### Table of mean nearest-neighbour distance and formation energy for crystals that contain nitrogen

This table holds calculated values of the mean nearest-neighbour distance and formation energy for 13 crystals that contain nitrogen. The calculations were done in MACE at the MACE-MPA-0 level.

| crystal | structure | mean nearest-neighbour distance (Å) | formation energy (eV/atom) |
|---|---|---|---|
| MoSbN | P4/nmm | 2.1046 | 0.4061 |
| GaBSbN | Pmn2_1 | 1.8366 | 0.0616 |
| Ge3N4 | I-43d | 1.8723 | -0.0315 |
| InB3N4 | P-43m | 1.7164 | -0.1450 |
| Al2Ga2Sb2PN | P2 | 2.2124 | -0.2240 |
| CaSbCN | R3m | 1.7482 | -0.2594 |
| Cr4CN3 | Pmmm | 1.9997 | -0.3150 |
| AlGaIn2N4 | Pm | 1.9875 | -0.4016 |
| ZrSi2GeSn2N8 | Pm | 1.8553 | -0.4587 |
| ScGaN2 | R3m | 2.0131 | -1.0202 |
| BaSrH3NO6 | P-6 | 1.3682 | -1.7179 |
| Y2Sc3N5 | C2/m | 2.2880 | -1.8239 |
| Hf5N5O2 | C2/m | 2.1669 | -2.2048 |

MoSbN has the highest formation energy of the table, 0.4061 eV/atom. At the other end is Hf5N5O2, with -2.2048 eV/atom. For this set of crystals, the formation energy and the mean nearest-neighbour distance vary without any clear link between them. For the 4 crystals that contain antimony, the mean formation energy comes to -0.0039 eV/atom. The remaining crystals average -0.9021 eV/atom.